The change in volume per atom and distance to the site's neighbours of 7 point defects in crystals that contain silicon fill the table below. None of these numbers is measured. ABINIT 10.8.3 computes them all with LDA.

```
crystal  crystal structure                                            defect  change in volume (%)  mean distance to neighbours (Å)
SiGe           zinc blende                                            25% Au                  2.94                           2.4493
SiSn                 P-3m1                                             25% P                  0.53                           2.5681
SiPbC2                P3m1                                            25% Ga                 -5.41                           2.0218
Si                    Ia-3                                          6.25% Bi                  4.93                           2.7074
SiC                 P6_3mc                                            25% As                 17.99                           2.3199
Si3C                 P-4m2  16.7% P, +1.2% biaxial strain in the (001) plane                 -2.66                           2.2487
SiC2                  P3m1                                            25% Ga                 21.86                           2.0913
```

The largest change in volume per atom belongs to SiC2 with 25% Ga (21.86 %) and the smallest to SiPbC2 with 25% Ga (-5.41 %). The distances to the site's neighbours scatter without a clear trend when we order the crystals by change in volume per atom.